### Density and lattice parameter a of crystals of space group P31m that contain nitrogen

The table lists the density and lattice parameter a of 12 crystals of space group P31m that contain nitrogen, calculated with PET-MAD-S 1.6 in UPET 0.3.1. Only the formula is needed for the mean atomic mass, so it does not depend on the calculations.

| crystal | mean atomic mass (u) | density (g/cm³) | a (Å) |
|---|---|---|---|
| AlGa5N6 | 38.30 | 5.675 | 5.489 |
| Sc6AsN5 | 34.56 | 3.625 | 6.404 |
| YSc3Ga3In2N9 | 43.81 | 6.453 | 5.502 |
| Al3Ga2InN6 | 34.94 | 5.040 | 5.543 |
| Sc3Al3Ga5BN12 | 30.97 | 4.541 | 5.517 |
| B6As2PN3 | 23.97 | 4.217 | 5.133 |
| Al9Ga2InN12 | 27.72 | 4.193 | 5.466 |
| Al5InN6 | 27.81 | 4.139 | 5.503 |
| AlB5N6 | 13.76 | 3.479 | 4.591 |
| Y2Ga3InN6 | 48.82 | 5.651 | 5.991 |
| GaIn5N6 | 60.66 | 6.818 | 6.036 |
| Al2In3BN6 | 41.11 | 5.696 | 5.582 |

Sc6AsN5 has the largest lattice parameter a in the table, 6.404 Å, and AlB5N6 the smallest, 4.591 Å. On the whole, the lattice parameter a is larger where the mean atomic mass is higher.

Compare YSc3Ga3In2N9 with Sc6AsN5. The mean atomic mass of YSc3Ga3In2N9 is higher (43.81 u against 34.56 u), while its lattice parameter a is smaller (5.502 Å against 6.404 Å). For the 4 crystals that contain boron, the lattice parameter a averages 5.206 Å. The other crystals average 5.742 Å.